**Minimum direct gaps for crystals of space group P-4m2**

The values in the table are not measured but calculated: minimum direct gaps for 15 crystals of space group P-4m2, obtained with LDA in FLEUR MaX-R8.1. The structures were not relaxed with the same method: that step was done earlier with PBEsol. The mean atomic mass is not a result of the calculations. It follows directly from the chemical formula.

<table>
<tr><th>crystal</th><th>minimum direct gap (eV)</th><th>mean atomic mass (u)</th></tr>
<tr><td>ZrHf3O8</td><td>4.3</td><td>62.9</td></tr>
<tr><td>ZrHfO4</td><td>4.3</td><td>55.6</td></tr>
<tr><td>Zr3HfO8</td><td>4.1</td><td>48.3</td></tr>
<tr><td>ScNbO4</td><td>2.2</td><td>33.6</td></tr>
<tr><td>HfSnO4</td><td>2.0</td><td>60.2</td></tr>
<tr><td>MgZn3Se4</td><td>1.4</td><td>67.0</td></tr>
<tr><td>Al2AsP</td><td>1.3</td><td>40.0</td></tr>
<tr><td>KTiCuN2</td><td>1.3</td><td>35.7</td></tr>
<tr><td>RbTiCuN2</td><td>1.2</td><td>45.0</td></tr>
<tr><td>Pb2SeS</td><td>0.8</td><td>131.4</td></tr>
<tr><td>ZnCdTe2</td><td>0.7</td><td>108.2</td></tr>
<tr><td>AlBP2</td><td>0.6</td><td>24.9</td></tr>
<tr><td>GaBAs2</td><td>0.6</td><td>57.6</td></tr>
<tr><td>GaIn3P4</td><td>0.6</td><td>67.3</td></tr>
<tr><td>SiGe3</td><td>0.5</td><td>61.5</td></tr>
</table>

Knowing the mean atomic mass of a crystal here tells us little about its minimum direct gap. Of the crystals in the table, 3 contain zirconium. Their mean minimum direct gap is 4.2 eV, compared with 1.1 eV for all the others.